### Results for crystals that contain indium: formation energy and volume per atom

For 7 crystals that contain indium, the formation energy and volume per atom were calculated with PBEsol using VASP 6.6.1, and the results are given below.

| crystal | structure | formation energy (eV/atom) | volume per atom (Å³) |
|---|---|---|---|
| Hf3InN4 | Pm-3m | -1.310 | 11.8 |
| InCuTeS | Cc | -0.348 | 24.8 |
| Al3In2As5 | I-4m2 | -0.326 | 24.9 |
| KIn6Au4 | P-6m2 | -0.283 | 22.7 |
| Ga2InAs3 | Cmc2_1 | -0.261 | 24.4 |
| Mg2In2HgSn | Pm | -0.120 | 23.3 |
| AlIn4BAs5P | Cm | -0.081 | 24.0 |

Within this set of crystals, the volume per atom cannot be inferred from the formation energy, since no clear connection between the two is present. Of all entries, AlIn4BAs5P has the highest formation energy, at -0.081 eV/atom, and Hf3InN4 the lowest, at -1.310 eV/atom.

The ability to make all of these crystals is not demonstrated by the calculations. Some exist only on paper.